Crystals with the Heusler structure: calculated degrees of spin polarisation near the Fermi level

We calculated degrees of spin polarisation near the Fermi level for 11 crystals with the Heusler structure. The method was LDA, and the program was FLEUR MaX-R8.1. The geometries used here were relaxed with PBE first. The mean atomic mass column is derived from the formula alone.

| crystal | mean atomic mass (u) | degree of spin polarisation (%) |
|---|---|---|
| MnPd2Sb | 97.38 | 19.21 |
| MnCd2Rh | 95.67 | 31.57 |
| NbMnRu2 | 87.50 | 62.60 |
| Li2ErIn | 73.99 | 91.48 |
| MnNi2Sb | 73.52 | 7.79 |
| Li2DyIn | 72.80 | 93.89 |
| FeCoNi2 | 58.04 | 81.72 |
| NbMn2Al | 57.44 | 83.29 |
| TiMnCo2 | 55.17 | 39.18 |
| Zn2FeSi | 53.67 | 61.52 |
| Mn2FeSi | 48.45 | 3.12 |

The degree of spin polarisation near the Fermi level and the mean atomic mass show no clear relation in this table. The 7 crystals that contain manganese have a mean degree of spin polarisation near the Fermi level of 35.25 %. The others average 82.15 %.